**Point defects in crystals that contain indium compared by distance to the site's neighbours, density of states near the Fermi level and change in volume per atom**

Using the unnamed code with r2SCAN, we obtained the distance to the site's neighbours, density of states near the Fermi level and change in volume per atom of 9 point defects in crystals that contain indium, listed in the table below.

```
crystal     crystal structure                      defect  mean distance to neighbours (Å)  DOS within 0.4 eV of the Fermi level (states/eV per atom)  change in volume (%)
In3Sb2P                  P3m1                    12.5% Ge                            2.616                                                       0.14                  -2.0
GaIn3As2N2              P-4m2                    12.5% Sn                            2.566                                                       0.19                   1.9
In3Pd2                  P-3m1  Pt-doped, cell of 30 atoms                            2.900                                                       0.26                   0.0
In2Pt            antifluorite                     2.5% Ga                            2.652                                                       0.38                  -0.4
InTe                rock salt  Zn-doped, cell of 32 atoms                            2.986                                                       0.40                  -1.3
In                     I4/mmm                    6.25% Gd                            3.336                                                       0.45                  -0.8
InAs                rock salt  Hg-doped, cell of 32 atoms                            2.886                                                       0.49                   0.5
La4InTe3               I4/mmm  Zn-doped, cell of 32 atoms                            3.185                                                       0.51                  -0.8
Ti2In5                 P4/mbm  Cd-doped, cell of 28 atoms                            3.049                                                       0.65                  -0.1
```

The table shows a tendency for the density of states near the Fermi level to rise along with the distance to the site's neighbours. Compare Zn-doped InTe and Hg-doped InAs: the distance to the site's neighbours is 2.986 Å for Zn-doped InTe and 2.886 Å for Hg-doped InAs, while the density of states near the Fermi level is 0.40 states/eV per atom and 0.49 states/eV per atom. Against the tendency, the density of states near the Fermi level of Zn-doped InTe is lower.